Calculated maximum zone-centre phonon frequency without LO shift, elastic constant C44 and density across crystals of space group P3m1

Below are 21 crystals of space group P3m1. For each one the table gives the maximum zone-centre phonon frequency without LO shift, elastic constant C44 and density, as calculated with PET-OMat-S in UPET.

```
crystal,"max. phonon at Γ, no LO shift (cm⁻¹)",C44 (GPa),density (g/cm³)
CuAuPd2,223.0,38.3,12.9
InAuPd2,195.3,38.3,12.2
Co2CuAg,285.1,38.5,9.3
HfNbAlN3,651.8,153.4,9.0
TaWSi2C4,761.9,47.5,8.1
InAuSb2,161.8,5.3,7.0
ZrTi3Nb2N6,557.4,167.8,6.6
Cd2Hg2Te3Se,155.3,11.2,6.4
Ge2SnPb,209.9,20.1,6.2
Al4Ni3Cu2Ru,378.0,41.0,6.1
K3NaAg8,152.3,13.9,5.7
V8Al2C3N3,709.5,156.7,5.4
MgCd7Se8,281.6,14.1,5.1
Fe2NCl,597.9,31.1,5.0
Cu6TeS5,323.2,12.8,4.9
Al3CoCu,369.2,76.8,4.8
Mg2Cd4Se3S3,344.6,14.9,4.3
ScAl3Ga2N6,797.6,74.2,4.1
MgCd2SeS2,343.6,14.7,4.1
Ba2SbI,107.6,0.9,4.1
B3AsPN,937.2,128.7,4.0
```

Crystals with a higher maximum zone-centre phonon frequency without LO shift tend to have a higher elastic constant C44 as well, though there are exceptions. Counterexample: Cu6TeS5, maximum zone-centre phonon frequency without LO shift 323.2 cm⁻¹, elastic constant C44 12.8 GPa, against InAuPd2, maximum zone-centre phonon frequency without LO shift 195.3 cm⁻¹, elastic constant C44 38.3 GPa. The maximum zone-centre phonon frequency without LO shift is higher for Cu6TeS5, the elastic constant C44 lower. The same happens with ScAl3Ga2N6 and ZrTi3Nb2N6: ScAl3Ga2N6 has a higher maximum zone-centre phonon frequency without LO shift than ZrTi3Nb2N6 (797.6 cm⁻¹ vs. 557.4 cm⁻¹) but a lower elastic constant C44 (74.2 GPa vs. 167.8 GPa). Splitting the table, the 6 entries that contain nitrogen come out at a mean elastic constant C44 of 118.7 GPa, compared with 25.9 GPa for the remainder. For elastic constant C44, the extremes are ZrTi3Nb2N6 (167.8 GPa), with the highest value, and Ba2SbI (0.9 GPa), with the lowest value.